Formation energy and degree of spin polarisation near the Fermi level of crystals of space group R-3m

The table lists 8 crystals of space group R-3m with their formation energy and degree of spin polarisation near the Fermi level. Every value comes from my PBEsol calculations in the unnamed plane-wave code.

```
crystal     formation energy (eV/atom)  degree of spin polarisation (%)
MnAl2B6                          -0.13                             81.6
Mn2GaCo4Ge                       -0.26                             88.7
Fe4N                              0.04                              2.7
FeCo2Ni4                          0.00                             66.6
LiDy4MnCd2                       -0.07                             82.9
NiCuO2                           -0.73                             81.5
MnW                               0.38                              9.5
Co2NiPd                           0.08                             63.9
```

Of all the crystals here, MnW has the highest formation energy, 0.38 eV/atom, and NiCuO2 the lowest formation energy, -0.73 eV/atom. As far as I can see, degree of spin polarisation near the Fermi level tends to drop as formation energy rises in this set. One case that goes against this is LiDy4MnCd2 and NiCuO2: LiDy4MnCd2 has the higher formation energy of the two (-0.07 eV/atom against -0.73 eV/atom), yet its degree of spin polarisation near the Fermi level of 82.9 % is higher than the 81.5 % of NiCuO2.